Table of net spin moments per atom for crystals of four elements

Using VASP with optB88-vdW, net spin moments per atom were computed for 15 crystals of four elements, and these values make up the table below. All geometries come from an earlier relaxation with PBE. Only the mean atomic mass was obtained without calculation, simply from the formula.

```
crystal             net moment per atom (μB)  mean atomic mass (u)
Mn3Pd3AsP2 (P-62m)                      1.22                    69
TiAl2BiO6 (R3)                          0.10                    41
KCrCuN2 (P-4m2)                         0.40                    37
Sc2TiBiO6 (R3)                          0.10                    44
Li4MnCo3O8 (R-3m)                       0.12                    24
Mn6GaAuC2 (P4/mmm)                      1.42                    62
VCrCd2Pt2 (Cm)                          0.00                   120
La2AlNiO6 (C2/m)                        0.10                    46
KTi2FeO6 (P4/mmm)                       0.50                    29
V2MnAuO7 (C2)                           0.36                    42
Ti2MnNiO6 (R3)                          0.70                    31
HfVAsP (Imm2)                           0.17                    84
Ca3TiAs2C (P-6m2)                       0.17                    47
TiRu2BiO6 (R3)                          0.10                    55
BaCaV2O6 (P-6m2)                        0.05                    38
```

For this set, knowing mean atomic mass tells us little about net spin moment per atom. Reading down the column, Mn6GaAuC2 has the largest net spin moment per atom, 1.42 μB, and VCrCd2Pt2 the smallest, 0.00 μB. Among the crystals, 5 contain manganese. Their mean net spin moment per atom is 0.76 μB, while that of the others is 0.17 μB.